### Computed work function, density of states near the Fermi level and maximum atomic spin moment for films that contain copper

I calculated the work function, density of states near the Fermi level and maximum atomic spin moment of 14 films that contain copper with PBE in VASP and list the results in the table below. All structures were relaxed with PBEsol prior to the calculations reported here.

| crystal | crystal structure | film | work function (eV) | DOS within 0.2 eV of the Fermi level (states/eV per atom) | max. spin moment of an atom (μB) |
|---|---|---|---|---|---|
| CoNi2CuIr(001) | – | 12 Å, Ir at the surface | 5.37 | 1.300 | 1.7 |
| CuRu3(111) | Cu3Au type | 4.3 Å | 5.13 | 1.272 | 0.4 |
| Co3Cu2(0001) | – | 10 Å, Cu at the surface | 4.96 | 0.809 | 1.6 |
| CoNi2CuRu(001) | – | 12 Å, Ru at the surface | 4.95 | 1.277 | 1.7 |
| CoCu2(100) | C2/m | 12.2 Å | 4.91 | 0.979 | 1.6 |
| CoCu(001) | P2/m | 18.2 Å | 4.87 | 0.879 | 1.7 |
| NiCu(110) | P4/mmm | 7.0 Å | 4.76 | 1.109 | 0.7 |
| Ni2Cu(100) | I4/mmm | 6.2 Å | 4.55 | 1.378 | 0.6 |
| CrFeNiCu(110) | P4mm | 3.4 Å | 4.55 | 1.103 | 2.8 |
| Co2Cu3Ru(11-20) | – | 7 Å, Ru at the surface | 4.48 | 0.968 | 1.7 |
| Co2Ni2Cu(001) | – | 12 Å, Co at the surface | 4.48 | 1.126 | 1.9 |
| CoNiCu(100) | I4mm | 6.2 Å | 4.44 | 1.097 | 1.8 |
| Co2NiCu3(11-20) | – | 7 Å, Ni at the surface | 4.42 | 0.998 | 1.6 |
| Ti5Al3Cu2(110) | – | 10 Å, Cu at the surface | 3.55 | 1.062 | 1.0 |

I find no clear relation between the work function and the density of states near the Fermi level in this set.